## Computed volume per atom and density of crystals that contain zirconium

UPET was used to compute the volume per atom and density of 12 crystals that contain zirconium with PET-OMAD-S. The table collects the results.

```
crystal              volume per atom (Å³)  density (g/cm³)
ZrTiTa12 (R-3)                      17.80            15.40
ZrTaN2 (Pmma)                       11.01            11.32
ZrTaNb2N4 (R-3m)                    10.78             9.90
ZrTaGe2 (Pmm2)                      17.59             9.85
Zr3HfNb2C3N3 (P31m)                 11.60             8.55
ZrHfTi2N2 (Amm2)                    13.68             7.96
BaZr2PbO6 (I4mm)                    14.56             7.11
LiZr2Sb3 (P-4m2)                    22.08             6.95
Ba2ZrSnO6 (P4/mmm)                  14.34             6.72
Zr2Pb3S7 (I4/mmm)                   24.42             5.83
Ba2ZrHfP4 (P4mm)                    27.57             5.03
ZrSiO4 (Pmma)                       23.02             2.20
```

There is a clear trend. A higher density tends to come with a smaller volume per atom. A few crystals may break it. ZrTiTa12 and Zr3HfNb2C3N3 go against the trend. The density is 15.40 g/cm³ for ZrTiTa12 and 8.55 g/cm³ for Zr3HfNb2C3N3. But the volume per atom is 17.80 Å³ for ZrTiTa12 and 11.60 Å³ for Zr3HfNb2C3N3, so it is larger for ZrTiTa12. In ZrTiTa12, each atom has more space than in Zr3HfNb2C3N3. On that basis alone, ZrTiTa12 would be the lighter material. But its atoms weigh 165.04 u on average, against 59.67 u in Zr3HfNb2C3N3. So ZrTiTa12 is denser. ZrTaGe2 breaks the pattern too when set beside ZrHfTi2N2. It has the higher density of the two, 9.85 g/cm³ against 7.96 g/cm³. Its volume per atom of 17.59 Å³ is still larger than the 13.68 Å³ found for ZrHfTi2N2. ZrTaGe2 has the larger volume per atom, but it is still denser than ZrHfTi2N2. Density is the mean atomic mass over the volume per atom. The mean atomic mass of ZrTaGe2 is 104.36 u, and that of ZrHfTi2N2 is 65.58 u. The heavier atoms decide the matter. ZrTaNb2N4 and ZrTaGe2 nearly match in density (9.90 g/cm³ and 9.85 g/cm³). Their volume per atom values, 10.78 Å³ and 17.59 Å³, are far apart. Split the table in two. The 4 crystals that contain nitrogen average 11.77 Å³ in volume per atom, the rest 20.17 Å³. The volume per atom ranges from 10.78 Å³ for ZrTaNb2N4 up to 27.57 Å³ for Ba2ZrHfP4.